The table lists density of states near the Fermi level and maximum atomic spin moment for 11 crystals of two elements. All values were calculated with PBEsol in VASP.

```
crystal  structure  DOS within 0.2 eV of the Fermi level (states/eV per atom)  max. spin moment of an atom (μB)
CoCu3       I4/mmm                                                        1.2                              1.33
FePd          C2/m                                                        0.7                              2.86
Mn3Se2        P4mm                                                        0.8                              2.49
GdCu5       P6/mmm                                                        0.6                              6.82
CoPt          P2/m                                                        1.1                              1.83
CrGa4         Immm                                                        0.3                              1.96
Co2Ni3        Immm                                                        1.2                              1.63
LuRu5       P6/mmm                                                        1.8                              0.00
MnAu        P4/nmm                                                        0.8                              3.45
TiCo         P-3m1                                                        1.4                              1.77
NiPd        P6/mmm                                                        1.6                              0.75
```

The maximum atomic spin moment ranges from 0.00 μB for LuRu5 to 6.82 μB for GdCu5. A tendency is seen: as the maximum atomic spin moment rises, the density of states near the Fermi level mostly falls. The trend is not followed by MnAu and CrGa4. The maximum atomic spin moment of MnAu is larger (3.45 μB, against 1.96 μB for CrGa4), while the density of states near the Fermi level of MnAu, at 0.8 states/eV per atom, is higher than the 0.3 states/eV per atom of CrGa4.